Here are 8 crystals of space group I-4m2 that contain ruthenium with their elastic constant C33, formation energy and lattice parameter c. The values come from SevenNet-0 calculations run in SevenNet 0.13.0.

```
crystal    C33 (GPa)  formation energy (eV/atom)  c (Å)
HfNiRuSi2      295.9                      −0.774   9.60
ZrCoRuSi2      290.9                      −0.802   9.57
ZrNiRuSi2      274.3                      −0.809   9.68
ZrVRuSi2       270.4                      −0.716  10.66
NbAl2Ru        239.7                      −0.478   8.17
TaAl2Ru        210.9                      −0.477   7.99
ZrPtRuSi2      299.8                      −0.883   9.59
CoNiCuRu       222.1                       0.205   7.25
```

At the top end for formation energy is CoNiCuRu with 0.205 eV/atom. At the bottom is ZrPtRuSi2 with −0.883 eV/atom. Crystals with a higher elastic constant C33 mostly have a lower formation energy, though not in every case. HfNiRuSi2 and ZrNiRuSi2 go against it. The elastic constant C33 of HfNiRuSi2 is higher than that of ZrNiRuSi2 (295.9 GPa and 274.3 GPa), but the formation energy of HfNiRuSi2 is higher: −0.774 eV/atom compared with −0.809 eV/atom. Split the table by whether the crystals contain silicon: the 5 that do average −0.797 eV/atom in formation energy, the others −0.250 eV/atom.